The table below lists the gap between filled and empty levels and maximum atomic spin moment of 6 point defects in crystals that contain chlorine, calculated with r2SCAN+rVV10 in VASP. The crystal structures used in these calculations had previously been relaxed with PBEsol.

```json
[
  {"crystal": "CrH12IN4Cl2", "crystal structure": "C2/m", "defect": "Br-doped, cell of 40 atoms", "gap between filled and empty levels (eV)": 2.8, "max. spin moment of an atom (μB)": 2.942},
  {"crystal": "Cs2BrCl", "crystal structure": "P4/mmm", "defect": "O-doped, cell of 32 atoms", "gap between filled and empty levels (eV)": 2.1, "max. spin moment of an atom (μB)": 0.713},
  {"crystal": "NaMnCl3", "crystal structure": "R-3", "defect": "Fe-doped, cell of 30 atoms", "gap between filled and empty levels (eV)": 0.9, "max. spin moment of an atom (μB)": 4.516},
  {"crystal": "ZnCl2", "crystal structure": "I-42d", "defect": "Au-doped, cell of 30 atoms", "gap between filled and empty levels (eV)": 0.7, "max. spin moment of an atom (μB)": 0.440},
  {"crystal": "Na3Li3I2Cl4", "crystal structure": "P2/m", "defect": "Cl vacancy (site 2 of 2), cell of 23 atoms", "gap between filled and empty levels (eV)": 0.4, "max. spin moment of an atom (μB)": 0.022},
  {"crystal": "LiAgCl2", "crystal structure": "R3m", "defect": "Te-doped, cell of 28 atoms", "gap between filled and empty levels (eV)": 0.0, "max. spin moment of an atom (μB)": 0.380}
]
```

A positive relation between gap between filled and empty levels and maximum atomic spin moment is apparent. Crystals whose gap between filled and empty levels is larger generally have a larger maximum atomic spin moment, though not in every case. Br-doped CrH12IN4Cl2 and Fe-doped NaMnCl3 go against this tendency. Br-doped CrH12IN4Cl2 has the larger gap between filled and empty levels of the two (2.8 eV against 0.9 eV). Yet its maximum atomic spin moment is smaller: 2.942 μB against 4.516 μB. The largest gap between filled and empty levels in the table belongs to Br-doped CrH12IN4Cl2, with 2.8 eV. At the other end of the range lies Te-doped LiAgCl2, with 0.0 eV.